Calculated band gaps of crystals that contain oxygen

We calculate the band gaps of 9 crystals that contain oxygen with revTPSS, using VASP 6.6.1, and collect the results in the table below. The structures come from a prior relaxation with PBE. The mean atomic mass is fixed by the formula and needs no calculation.

| crystal | structure | band gap (eV) | mean atomic mass (u) |
|---|---|---|---|
| ZrHfTiGeO8 | P2 | 3.18 | 43.2 |
| LaAlO3 | cubic perovskite | 3.40 | 42.8 |
| VAsO4 | Cmcm | 0.47 | 31.6 |
| Ba3Ti2SnO9 | P4/mmm | 1.82 | 51.4 |
| KLaTi2O6 | Amm2 | 2.19 | 37.0 |
| Sc2Si2O7 | C2/m | 4.54 | 23.5 |
| LuScO3 | R-3c | 3.45 | 53.6 |
| GaFeO3 | R-3 | 1.09 | 34.7 |
| Ca3SnO | Pm-3m | 0.00 | 51.0 |

With 4.54 eV, Sc2Si2O7 tops the table in band gap, and Ca3SnO comes last with 0.00 eV. Across the table, the band gap does not follow the mean atomic mass in any clear way. Although the mean atomic mass of Ba3Ti2SnO9 (51.4 u) is close to that of Ca3SnO (51.0 u), the two differ clearly in band gap, with 1.82 eV and 0.00 eV.